**Cerium-doped crystals: substitution energy and gap between filled and empty levels**

This table gives 9 cerium-doped crystals and their substitution energy and gap between filled and empty levels. All values come from PBEsol calculations run in VASP 6.6.1.

```
crystal   crystal structure                      defect  substitution energy (eV)  gap between filled and empty levels (eV)
AlGaO3                  R32  Ce-doped, cell of 40 atoms                       1.9                                     0.000
Al3InO6                  R3  Ce-doped, cell of 40 atoms                       2.5                                     0.000
BaTiO3                 Amm2  Ce-doped, cell of 30 atoms                      -0.3                                     0.000
La2O3                 P-3m1  Ce-doped, cell of 30 atoms                       0.6                                     0.094
Sn3N4                  P31c  Ce-doped, cell of 28 atoms                      -2.8                                     0.405
Si2GeN4                  Pm  Ce-doped, cell of 42 atoms                       2.0                                     1.471
Si3Ge3N8                 Pm  Ce-doped, cell of 28 atoms                       2.6                                     1.476
Si3N4                 I-43d  Ce-doped, cell of 56 atoms                       1.9                                     1.531
TiO2               P4_2/mnm  Ce-doped, cell of 24 atoms                       0.1                                     1.818
```

In this table, the gap between filled and empty levels and the substitution energy show no clear relation.

The defect energies assume neutral defects. Atoms are exchanged with the pure elements.